This step of the workflow collects the minimum direct gap and electron affinity of 8 films that contain oxygen, each calculated with PBEsol+D3 using GPAW. The calculations start from structures that were relaxed earlier with PBE.

```
crystal        crystal structure    film  minimum direct gap (eV)  electron affinity (eV)
ZnSnO3(001)                 C2/m  18.0 Å                    1.184                   6.484
GeO2(001)                   Pa-3   9.5 Å                    1.958                   5.610
InCuO2(11-20)               R-3m  10.1 Å                    0.197                   4.502
SiGeO4(001)               P2_1/c   4.7 Å                    4.062                   3.842
LiAlO2(001)             P4_12_12   9.4 Å                    3.766                   2.558
Al2O3(0001)                 R-3c   8.7 Å                    4.719                   1.850
Li2O(311)           antifluorite  12.6 Å                    2.961                   1.486
LiBO2(110)                 I-42d   4.5 Å                    5.683                   0.642
```

- Of the crystals in the table, ZnSnO3(001) has the largest electron affinity, at 6.484 eV, and LiBO2(110) has the smallest, at 0.642 eV.
- The minimum direct gap mostly runs against the electron affinity, so that a larger electron affinity tends to come with a smaller minimum direct gap.
- One exception is SiGeO4(001) compared with Li2O(311): its electron affinity is larger, 3.842 eV against 1.486 eV, but its minimum direct gap of 4.062 eV is larger than the 2.961 eV of Li2O(311).
- If only the 3 crystals that contain lithium are considered, the mean electron affinity is 1.562 eV. The remaining crystals give a mean of 4.458 eV.